This table brings together 14 crystals of space group P3m1 that contain tin and reports their density and lattice parameter a, which we compute with LDA in GPAW.

\begin{tabular}{lrr}
\hline
crystal & density (g/cm³) & a (Å) \\
\hline
Lu2Au2GeSn & 12.8 & 4.46 \\
SiSnAs2 & 5.0 & 4.44 \\
GeSn & 5.7 & 4.26 \\
Sn5C & 6.2 & 4.19 \\
AuPdSnSb & 10.9 & 4.17 \\
SiGe3Sn2 & 5.3 & 4.16 \\
SiGe2Sn & 5.0 & 4.08 \\
Ge11Sn & 5.5 & 4.03 \\
GeSn2Se2S & 6.0 & 4.02 \\
CoCuSnBi & 10.6 & 4.01 \\
InAu2Sn & 11.6 & 3.84 \\
CoCuPdSn & 9.4 & 3.83 \\
HfSnSe2S2 & 6.3 & 3.66 \\
Si3Ge2SnC2 & 4.7 & 3.57 \\
\hline
\end{tabular}

We find no clear connection between the lattice parameter a and the density among these crystals. With almost equal lattice parameter a (4.19 Å for Sn5C, 4.17 Å for AuPdSnSb), the two crystals still reach quite different values of density, 6.2 g/cm³ and 10.9 g/cm³. Lu2Au2GeSn has the largest lattice parameter a in the table, 4.46 Å, and Si3Ge2SnC2 the smallest, 3.57 Å.

Volumes from LDA are usually slightly smaller than measured ones, which makes the densities slightly too high.